### Minimum direct gaps of crystals of space group P2_1/c

This page collects calculated minimum direct gaps for 10 crystals of space group P2_1/c. The calculations were carried out in GPAW at the PBE level. All structures had been relaxed beforehand, with PBEsol. Unlike the other columns, the mean atomic mass follows directly from the formula.

```
crystal	minimum direct gap (eV)	mean atomic mass (u)
LiBO2	5.71	12.44
La2MgTiO6	3.30	44.60
SnSiO4	2.16	35.13
BaSnS2	1.76	80.04
WMoO6	0.33	46.97
NbAlO4	2.23	30.65
CsInTe3	1.12	126.11
PbTe2O6	1.98	62.04
SrSc2ZrO6	3.07	36.48
OsSbS	1.33	114.68
```

The largest minimum direct gap in the table is found for LiBO2 (5.71 eV), the smallest for WMoO6 (0.33 eV). When the crystals are compared by minimum direct gap, those with the larger values are mostly found to have a lower mean atomic mass. An exception is found for La2MgTiO6 and SnSiO4: the minimum direct gap of La2MgTiO6 is larger (3.30 eV against 2.16 eV), yet its mean atomic mass is higher (44.60 u against 35.13 u). A mean minimum direct gap of 2.68 eV is found for the 7 crystals that contain oxygen, compared with 1.40 eV for the rest.